**Maximum zone-centre phonon frequency without LO shift and longitudinal speed of sound of crystals of space group I-4m2: calculated values**

For 9 crystals of space group I-4m2, the maximum zone-centre phonon frequency without LO shift and longitudinal speed of sound were calculated with PBEsol, using the unnamed code. The results are collected in the following table.

```
crystal      max. phonon at Γ, no LO shift (cm⁻¹)  longitudinal speed of sound (km/s)
Nb4CN2                                        630                                7.82
NbVC                                          778                                6.62
TiAl2Ir                                       374                                5.68
Al2CuPSe2                                     431                                5.50
Ga2CuPSe2                                     353                                4.89
SrCuAgGe2                                     214                                4.33
In2CuPSe2                                     310                                4.24
Mg2Zn2HgSe5                                   328                                3.94
In2AgBiSe2                                    186                                3.15
```

- As a tendency, the maximum zone-centre phonon frequency without LO shift increased along with the longitudinal speed of sound across the table.
- An exception was found in SrCuAgGe2 and Mg2Zn2HgSe5. Although the longitudinal speed of sound was higher for SrCuAgGe2 (4.33 km/s) than for Mg2Zn2HgSe5 (3.94 km/s), the maximum zone-centre phonon frequency without LO shift of SrCuAgGe2 was lower: 214 cm⁻¹ against 328 cm⁻¹.
- The series Al2CuPSe2 431 cm⁻¹, Ga2CuPSe2 353 cm⁻¹, In2CuPSe2 310 cm⁻¹ showed a steady fall of the maximum zone-centre phonon frequency without LO shift as one element was replaced by the next one down its group.